Mean nearest-neighbour distance and minimum direct gap for crystals of three elements

The table lists mean nearest-neighbour distance and minimum direct gap for 12 crystals of three elements. I calculated all values with PBEsol in VASP 6.6.1.

```
crystal,structure,mean nearest-neighbour distance (Å),minimum direct gap (eV)
AlBAs2,Pmn2_1,2.165,0.301
Si3As3N,P6_3/m,2.018,1.187
CuBiO2,R-3m,1.948,1.214
TlAgI2,I4/mcm,3.009,1.230
Ba2HN,R-3m,2.788,1.254
Sc4Al3N7,R3m,2.136,1.303
BaMg2N2,P-3m1,2.326,1.316
AgAsF4,Pmn2_1,2.072,2.246
AlCuO2,P6_3/mmc,1.869,2.521
Cs2HgF4,I4/mmm,2.447,3.366
CaBe3O4,P-62c,1.679,3.812
Rb2MoO4,C2/m,2.074,4.537
```

The mean nearest-neighbour distance is largest for TlAgI2, with 3.009 Å, and smallest for CaBe3O4, with 1.679 Å. Sorting by mean nearest-neighbour distance gives no clear order in the minimum direct gap. The mean nearest-neighbour distance hardly differs between AgAsF4 (2.072 Å) and Rb2MoO4 (2.074 Å). The minimum direct gap does: 2.246 eV against 4.537 eV.